## Point defects in crystals that contain lanthanum: defect formation energy and maximum shift of a host atom

The defect formation energy and maximum shift of a host atom given here for 11 point defects in crystals that contain lanthanum come from PET-MAD-S 1.6 calculations in UPET 0.3.1.

```
crystal    crystal structure                                             defect  defect formation energy (eV)  max. shift of a host atom (Å)
La2Al2I             P6_3/mmc                   I interstitial, cell of 41 atoms                           0.4                          2.446
BaLaMg4                F-43m                  La interstitial, cell of 25 atoms                           2.0                          1.340
La2CdPd2              P4/mbm                  Pd interstitial, cell of 31 atoms                           0.0                          0.537
La2BiO2               I4/mmm                       Bi vacancy, cell of 24 atoms                           0.9                          0.311
LaB5C                   P4mm                        C vacancy, cell of 55 atoms                           0.3                          0.292
LaPd2Sb2              P4/nmm  Sb-on-Pd antisite (4-fold site), cell of 30 atoms                           2.3                          0.275
LaHg               CsCl type                       La vacancy, cell of 31 atoms                           0.6                          0.181
LaPd2As2              I4/mmm                Pd-on-La antisite, cell of 25 atoms                           4.3                          0.175
LaOs4As12               Im-3                       Os vacancy, cell of 33 atoms                           3.0                          0.132
LaB6                   Pm-3m                        B vacancy, cell of 27 atoms                           2.4                          0.120
La4BiSb3               Pm-3m        La vacancy (next to 6 Sb), cell of 31 atoms                           5.4                          0.062
```

The maximum shift of a host atom ranges from 0.062 Å for the La vacancy in La4BiSb3 to 2.446 Å for the I interstitial in La2Al2I. The maximum shift of a host atom mostly falls as the defect formation energy rises, being smaller in crystals whose defect formation energy is higher. The La interstitial in BaLaMg4 is an exception: its defect formation energy is higher than that of the C vacancy in LaB5C (2.0 eV against 0.3 eV), yet its maximum shift of a host atom is larger (1.340 Å against 0.292 Å).

The energies given are for neutral defects, taking the pure elements as the source and sink of exchanged atoms.